The minimum direct gap, ionisation energy and mean nearest-neighbour distance reported here for 9 films with (100) faces are calculated values. I obtained them with PBEsol, as implemented in VASP 6.6.1, and list them in the table.

| crystal | crystal structure | film | minimum direct gap (eV) | ionisation energy (eV) | mean nearest-neighbour distance (Å) |
|---|---|---|---|---|---|
| CsScF4(100) | I-4m2 | 4.1 Å | 6.1 | 7.8 | 2.106 |
| SiO2(100) | P4_12_12 | 5.0 Å | 5.7 | 8.6 | 1.632 |
| HfTiO4(100) | I-4m2 | 5.8 Å | 2.8 | 6.7 | 1.887 |
| AgAuS(100) | Cmcm | 4.5 Å | 2.1 | 5.2 | 2.325 |
| Sr2MgWO6(100) | I4/m | 11.1 Å | 1.9 | 5.5 | 2.004 |
| Ga5As3P2(100) | Imm2 | 3.9 Å | 1.6 | 5.3 | 2.330 |
| Zn5TeS4(100) | I-4m2 | 7.8 Å | 1.4 | 5.1 | 2.308 |
| Pb5Te2Se3(100) | C2/m | 12.7 Å | 0.9 | 4.8 | 2.906 |
| AlGaInBiSb4(100) | I-4 | 12.8 Å | 0.6 | 4.9 | 2.697 |

At 2.906 Å, the mean nearest-neighbour distance of Pb5Te2Se3(100) is the largest in the table. The smallest mean nearest-neighbour distance, 1.632 Å, belongs to SiO2(100). On the whole, the mean nearest-neighbour distance falls as the ionisation energy rises: where the ionisation energy is higher, the mean nearest-neighbour distance is mostly smaller. An exception is Ga5As3P2(100): its ionisation energy of 5.3 eV is higher than that of Zn5TeS4(100) (5.1 eV), but its mean nearest-neighbour distance is larger, 2.330 Å compared with 2.308 Å.